In this section we compare 6 point defects in crystals that contain carbon. With PET-OMat-S in UPET, we calculate their outward shift of the neighbours, maximum shift of a host atom and defect formation energy, which the table lists.

```
crystal,crystal structure,defect,mean outward shift of neighbours (Å),max. shift of a host atom (Å),defect formation energy (eV)
Si3C,P-4m2,"Si vacancy (next to 4 Si), cell of 31 atoms",-0.24,0.44,-0.5
Ti2AlC,P6_3/mmc,"C vacancy, cell of 31 atoms",0.05,0.06,3.0
Si8GeC3,P3m1,"Si vacancy (site 6 of 8), cell of 35 atoms",0.07,0.39,-1.4
ZrHf3CN3,R3m,"N vacancy (site 1 of 3), cell of 31 atoms",0.04,0.04,3.7
Zr8C3N5,Cm,"C vacancy (site 3 of 3), cell of 31 atoms",0.08,0.11,1.5
YbC6,P6_3/mmc,"Yb vacancy, cell of 55 atoms",0.03,0.09,-0.5
```

The maximum shift of a host atom and the defect formation energy mostly move in opposite directions: a larger maximum shift of a host atom usually comes with a lower defect formation energy. The Si vacancy in Si3C does not follow this trend. Its maximum shift of a host atom is larger than that of the Si vacancy in Si8GeC3 (0.44 Å against 0.39 Å), but its defect formation energy is higher (-0.5 eV against -1.4 eV). The maximum shift of a host atom ranges from 0.04 Å for the N vacancy in ZrHf3CN3 up to 0.44 Å for the Si vacancy in Si3C. Each defect is neutral, and its energy refers to exchange of atoms with the pure elements.